# Volume per atom, maximum zone-centre phonon frequency without LO shift and minimum optical phonon frequency computed for crystals that contain mercury

The following table gives calculated values of volume per atom, maximum zone-centre phonon frequency without LO shift and minimum optical phonon frequency for 10 crystals that contain mercury. All calculations used PBEsol and were run in VASP.

```json
[
  {"crystal": "Mg3Hg2O5 (Immm)", "volume per atom (Å³)": 11.636, "max. phonon at Γ, no LO shift (cm⁻¹)": 583, "min. optical phonon at Γ (cm⁻¹)": 41.83},
  {"crystal": "HgPb2Te3 (P-3m1)", "volume per atom (Å³)": 31.235, "max. phonon at Γ, no LO shift (cm⁻¹)": 110, "min. optical phonon at Γ (cm⁻¹)": 39.08},
  {"crystal": "ZnAl6Hg (P4/mmm)", "volume per atom (Å³)": 16.827, "max. phonon at Γ, no LO shift (cm⁻¹)": 285, "min. optical phonon at Γ (cm⁻¹)": 39.28},
  {"crystal": "NaCuHgTe2 (P-4m2)", "volume per atom (Å³)": 27.817, "max. phonon at Γ, no LO shift (cm⁻¹)": 234, "min. optical phonon at Γ (cm⁻¹)": 27.51},
  {"crystal": "BaHg3 (Cu3Au type)", "volume per atom (Å³)": 29.230, "max. phonon at Γ, no LO shift (cm⁻¹)": 91, "min. optical phonon at Γ (cm⁻¹)": 15.81},
  {"crystal": "Be2CdHgS4 (P3m1)", "volume per atom (Å³)": 19.295, "max. phonon at Γ, no LO shift (cm⁻¹)": 613, "min. optical phonon at Γ (cm⁻¹)": 25.36},
  {"crystal": "K2Hg2BiSb (P-6m2)", "volume per atom (Å³)": 35.148, "max. phonon at Γ, no LO shift (cm⁻¹)": 130, "min. optical phonon at Γ (cm⁻¹)": -37.62},
  {"crystal": "Hg3Te2Se (P3m1)", "volume per atom (Å³)": 32.731, "max. phonon at Γ, no LO shift (cm⁻¹)": 161, "min. optical phonon at Γ (cm⁻¹)": 17.70},
  {"crystal": "RbHgBr3 (cubic perovskite)", "volume per atom (Å³)": 33.665, "max. phonon at Γ, no LO shift (cm⁻¹)": 156, "min. optical phonon at Γ (cm⁻¹)": 14.03},
  {"crystal": "Hg3Bi (Fm-3m)", "volume per atom (Å³)": 25.002, "max. phonon at Γ, no LO shift (cm⁻¹)": 60, "min. optical phonon at Γ (cm⁻¹)": 52.00}
]
```

Of all entries, Hg3Bi has the highest minimum optical phonon frequency (52.00 cm⁻¹) and K2Hg2BiSb the lowest (−37.62 cm⁻¹). Crystals with a larger volume per atom tend to have a lower minimum optical phonon frequency. Compare HgPb2Te3 and Be2CdHgS4: the volume per atom is 31.235 Å³ for HgPb2Te3 and 19.295 Å³ for Be2CdHgS4, so HgPb2Te3 has the larger volume per atom. Its minimum optical phonon frequency, however, is higher: 39.08 cm⁻¹ against 25.36 cm⁻¹.

A phonon frequency reported as negative in the table is an imaginary frequency. We conclude that the structure cannot be stable in the form considered.